The table lists the formation energy and maximum atomic spin moment of 9 crystals that contain nickel, as calculated with PBEsol in VASP 6.6.1.

```
crystal            formation energy (eV/atom)  max. spin moment of an atom (μB)
FeNi3 (Fm-3m)                           0.036                             2.774
Fe2NiPt5 (I4/mmm)                      −0.172                             3.113
TiNiO3 (R-3)                           −2.164                             1.485
CoNi4Pd8Pt3 (R3m)                       0.023                             1.958
YNi3Rh2 (P6/mmm)                       −0.273                             0.174
Fe3Ni3Pt2 (P4mm)                       −0.117                             2.844
Fe3Ni2 (Fmmm)                           0.023                             2.414
Fe3Co2Ni7 (Pmm2)                       −0.065                             2.821
SmGa2FeNi (I-4m2)                      −0.331                             5.353
```

Between formation energy and maximum atomic spin moment, no clear connection can be made out for these crystals. Averaged over the 6 crystals that contain iron, the formation energy is −0.104 eV/atom. For the remaining crystals, the average is −0.805 eV/atom. The formation energy of FeNi3, 0.036 eV/atom, is the highest value in the table. At the other end, −2.164 eV/atom is obtained for TiNiO3.